## Computed maximum zone-centre phonon frequency without LO shift, formation energy and mean nearest-neighbour distance of crystals that contain antimony

Listed below are the maximum zone-centre phonon frequency without LO shift, formation energy and mean nearest-neighbour distance of 12 crystals that contain antimony. The values were calculated with UPET 0.3.1 at the PET-OMat-S level. The values of the mean atomic mass are derived from the composition alone and are not results of the calculations.

```
crystal	max. phonon at Γ, no LO shift (cm⁻¹)	formation energy (eV/atom)	mean nearest-neighbour distance (Å)	mean atomic mass (u)
LuPtSb (half-Heusler)	139.7	-1.1945	2.8275	164
AlGa6Sb4As3 (R3m)	349.0	-0.1993	2.5629	83
KCdSb (P6_3mc)	146.1	-0.3330	3.0823	91
AlSbP2 (R3m)	463.9	-0.0933	2.4427	53
Sb2As2Te4SeS (Imm2)	189.2	0.0593	2.8793	101
SnSb (rock salt)	70.4	0.0020	3.0897	120
CuSbTe2 (P3m1)	179.1	0.0756	2.6936	110
MnCdSb2 (P4/nmm)	179.0	0.1795	2.9170	103
Al5SbP4 (I-4)	415.9	-0.5063	2.4143	38
NaSb (P4/mmm)	172.4	-0.3069	3.3062	72
Al2Ga3In3Sb8 (P3m1)	300.8	-0.1103	2.7378	99
NaSnSb (P4/nmm)	162.4	-0.1296	3.0952	88
```

The mean nearest-neighbour distances range from 2.4143 Å for Al5SbP4 to 3.3062 Å for NaSb. A larger mean nearest-neighbour distance is generally accompanied by a lower maximum zone-centre phonon frequency without LO shift, although the trend is not strict. One counterexample is found in NaSb, whose mean nearest-neighbour distance is larger than that of LuPtSb (3.3062 Å against 2.8275 Å) while its maximum zone-centre phonon frequency without LO shift is higher (172.4 cm⁻¹ against 139.7 cm⁻¹).